### Computed maximum atomic spin moment and gap between filled and empty levels in a set of phosphorus-doped crystals that contain oxygen

For 15 phosphorus-doped crystals that contain oxygen, the maximum atomic spin moment and gap between filled and empty levels were calculated with PBE, using CP2K. The results are given in the following table. The structures used were those relaxed previously with PBEsol, a separate method.

```
crystal    crystal structure                                                            defect  max. spin moment of an atom (μB)  gap between filled and empty levels (eV)
ZrHfGe2O8                I-4                                         P-doped, cell of 24 atoms                             0.372                                       0.1
SrTiO3                P4/mmm  P-doped, +1% biaxial strain in the (001) plane, cell of 30 atoms                             0.782                                       0.2
La5YO9                    Cm                                         P-doped, cell of 30 atoms                             0.715                                       0.2
ScTaO4                  Cmmm  P-doped, −3% biaxial strain in the (100) plane, cell of 24 atoms                             0.516                                       0.4
KLaTi2O6                Pmm2                                         P-doped, cell of 40 atoms                             0.649                                       0.6
LaScTa2O8                 Cm                                         P-doped, cell of 24 atoms                             0.696                                       0.6
ZrO2                  P2_1/c                                         P-doped, cell of 24 atoms                             0.723                                       0.7
HfSiSn2O8               Cmmm                                         P-doped, cell of 24 atoms                             0.879                                       0.8
GeO2                I4_1/amd                                         P-doped, cell of 30 atoms                             0.914                                       0.9
Ge2N2O                Cmc2_1                                         P-doped, cell of 30 atoms                             0.880                                       0.9
SiO2                P4_2/mnm                                         P-doped, cell of 24 atoms                             0.952                                       1.0
HfTi3O8                   Pm                                         P-doped, cell of 24 atoms                             0.765                                       1.0
Si3GeO8                 Cmmm                                         P-doped, cell of 24 atoms                             0.915                                       1.0
LuScSi2O7                 C2                                         P-doped, cell of 33 atoms                             0.795                                       1.0
Si2N2O                Cmc2_1                                         P-doped, cell of 30 atoms                             0.878                                       1.1
```

Among these crystals the maximum atomic spin moment is largest for P-doped SiO2 (0.952 μB) and smallest for P-doped ZrHfGe2O8 (0.372 μB). As a tendency, the crystals whose maximum atomic spin moment is larger also show a larger gap between filled and empty levels. An exception is found in P-doped HfSiSn2O8 and P-doped HfTi3O8: the maximum atomic spin moment of P-doped HfSiSn2O8 is larger (0.879 μB against 0.765 μB), but its gap between filled and empty levels of 0.8 eV is smaller than the 1.0 eV of P-doped HfTi3O8. The tendency is broken by P-doped SrTiO3 and P-doped KLaTi2O6 as well. The maximum atomic spin moment is larger for P-doped SrTiO3 (0.782 μB) than for P-doped KLaTi2O6 (0.649 μB), while the gap between filled and empty levels of P-doped SrTiO3 (0.2 eV) is smaller than the gap between filled and empty levels of P-doped KLaTi2O6 (0.6 eV).